Calculated density and effective hole mass of crystals of space group Pm

We calculated the density and effective hole mass of 9 crystals of space group Pm with GFN1-xTB, using tblite. The results are collected in the table.

\begin{tabular}{lrr}
\hline
crystal & density (g/cm³) & hole mass (mₑ) \\
\hline
TiSi4GeN8 & 3.543 & 2.14 \\
Si2GeN4 & 3.717 & 1.98 \\
TiSi8SnC10 & 3.724 & 1.20 \\
Si5SnN8 & 3.807 & 2.17 \\
HfSi4CN8 & 4.461 & 2.22 \\
W2Mo2Se3S5 & 7.352 & 1.00 \\
W2Mo2Se5S3 & 7.864 & 1.07 \\
W4SeS7 & 8.326 & 0.68 \\
W4Se7S & 9.827 & 0.79 \\
\hline
\end{tabular}

The highest density in the table belongs to W4Se7S, at 9.827 g/cm³. The lowest belongs to TiSi4GeN8, at 3.543 g/cm³. As a rule, the effective hole mass is smaller where the density is higher, though the rule is not strict. The tendency does not hold for HfSi4CN8 and Si2GeN4. With 4.461 g/cm³ against 3.717 g/cm³, HfSi4CN8 has the higher density, but with 2.22 mₑ against 1.98 mₑ, its effective hole mass is larger. Although Si2GeN4 and TiSi8SnC10 agree closely in density (3.717 g/cm³, 3.724 g/cm³), they differ clearly in effective hole mass (1.98 mₑ, 1.20 mₑ). The 4 crystals that contain sulfur have a mean density of 8.342 g/cm³. For the others, the mean is 3.850 g/cm³.